Listed are 20 crystals of three elements and their minimum direct gap and mean nearest-neighbour distance. The calculations used PBE+D3(BJ) and were carried out in GPAW. No calculation lies behind the mean atomic mass. It follows directly from the formula.

```
crystal           mean atomic mass (u)  minimum direct gap (eV)  mean nearest-neighbour distance (Å)
Si6GeC5 (P31m)                      25                    1.505                                1.937
AlCuF4 (Cmmm)                       28                    0.589                                1.883
MgSnO3 (P4mm)                       38                    1.427                                2.010
Al2AsP (P-4m2)                      40                    1.440                                2.395
AlGa2P3 (P3m1)                      43                    1.842                                2.369
SiGe2P3 (Cm)                        44                    0.365                                2.325
Al4Se3S (P-6m2)                     47                    2.078                                2.420
TiSnS4 (P3m1)                       49                    0.589                                2.496
Ga8SeS7 (P3m1)                      54                    1.443                                2.371
Ga2AsP (P-4m2)                      61                    1.000                                2.408
Sn3SeS5 (R3)                        66                    1.305                                2.592
AsPSe3 (C2/m)                       69                    0.347                                2.469
Ga2SbP (P-4m2)                      73                    0.174                                2.474
Mo2Se3S (C2/m)                      77                    1.224                                2.463
GaTeCl (Pnnm)                       78                    2.149                                2.372
GaInSe2 (Pm)                        86                    0.476                                2.551
Sn3Se5S (P3m1)                      87                    0.808                                2.697
Rb5PI2 (P4/mmm)                     89                    0.729                                3.542
WMoSe4 (P-3m1)                      99                    1.305                                2.530
CuTe2Br (P2_1/c)                   100                    0.697                                2.507
```

As a rule here, the mean atomic mass is higher in crystals whose mean nearest-neighbour distance is larger. TiSnS4 and GaTeCl go against this. Although TiSnS4 has the larger mean nearest-neighbour distance of the two (2.496 Å and 2.372 Å), its mean atomic mass of 49 u is lower than the 78 u of GaTeCl.

Rb5PI2 has the largest mean nearest-neighbour distance in the table, 3.542 Å. The smallest mean nearest-neighbour distance belongs to AlCuF4, at 1.883 Å. Compare Al2AsP and GaTeCl. Their mean nearest-neighbour distances nearly match at 2.395 Å and 2.372 Å, while their mean atomic masses are 40 u and 78 u.